**Results for hydrogen interstitials: maximum atomic spin moment, density of states near the Fermi level and maximum shift of a host atom**

Entries: 9 hydrogen interstitials. Columns: maximum atomic spin moment, density of states near the Fermi level and maximum shift of a host atom, as calculated with PBEsol in VASP 6.6.1.

```
crystal	crystal structure	defect	max. spin moment of an atom (μB)	DOS within 0.4 eV of the Fermi level (states/eV per atom)	max. shift of a host atom (Å)
FeNi3	Cu3Au type	H interstitial, cell of 33 atoms	2.8	0.860	0.032
Ni	fcc	H interstitial, cell of 28 atoms	0.6	1.477	0.035
Co	fcc	H interstitial, cell of 28 atoms	1.6	1.104	0.039
Co2Ir	CdI2 type	H interstitial, cell of 28 atoms	1.6	1.279	0.041
Fe	fcc	H interstitial, cell of 28 atoms	0.1	1.558	0.045
MnB2	P6/mmm	H interstitial, cell of 25 atoms	2.2	0.316	0.078
Mg2MnB6	C2/m	H interstitial, cell of 28 atoms	2.2	0.318	0.117
CrO2	P4_2/mnm	H interstitial, cell of 25 atoms	2.2	0.313	0.257
CoO	R-3m	H interstitial, cell of 29 atoms	2.3	0.825	0.347
```

Crystals with a larger maximum atomic spin moment mostly have a lower density of states near the Fermi level. The H interstitial in FeNi3 and the H interstitial in MnB2 run against this: the H interstitial in FeNi3 has the larger maximum atomic spin moment (2.8 μB against 2.2 μB), yet its density of states near the Fermi level is higher, 0.860 states/eV per atom against 0.316 states/eV per atom. The H interstitial in CoO against the H interstitial in CrO2 breaks the tendency too. The maximum atomic spin moment of the H interstitial in CoO is larger (2.3 μB vs. 2.2 μB), but its density of states near the Fermi level, 0.825 states/eV per atom, is higher than the 0.313 states/eV per atom of the H interstitial in CrO2. The maximum atomic spin moment ranges from 0.1 μB for the H interstitial in Fe to 2.8 μB for the H interstitial in FeNi3.